The mean nearest-neighbour distance, Fermi velocity and maximum zone-centre phonon frequency without LO shift given below for 8 crystals of two elements were obtained from PBEsol calculations performed with SIESTA.

```
crystal   structure  mean nearest-neighbour distance (Å)  mean Fermi velocity (×10⁵ m/s)  max. phonon at Γ, no LO shift (cm⁻¹)
MgZn        WC type                                2.840                           10.84                                301.99
VMo       CsCl type                                2.636                            6.75                                298.42
TaP       NiAs type                                2.518                            3.88                                430.58
PtSn2      fluorite                                2.801                            9.28                                151.67
PtBi      NiAs type                                2.809                            8.99                                175.53
TiN       rock salt                                2.109                            7.38                                535.95
La3In    Cu3Au type                                3.541                            3.19                                113.77
TiC       rock salt                                2.150                            5.64                                541.54
```

No clear relation between the Fermi velocity and the mean nearest-neighbour distance is apparent in this table. The Fermi velocity ranges from 3.19 ×10⁵ m/s for La3In to 10.84 ×10⁵ m/s for MgZn.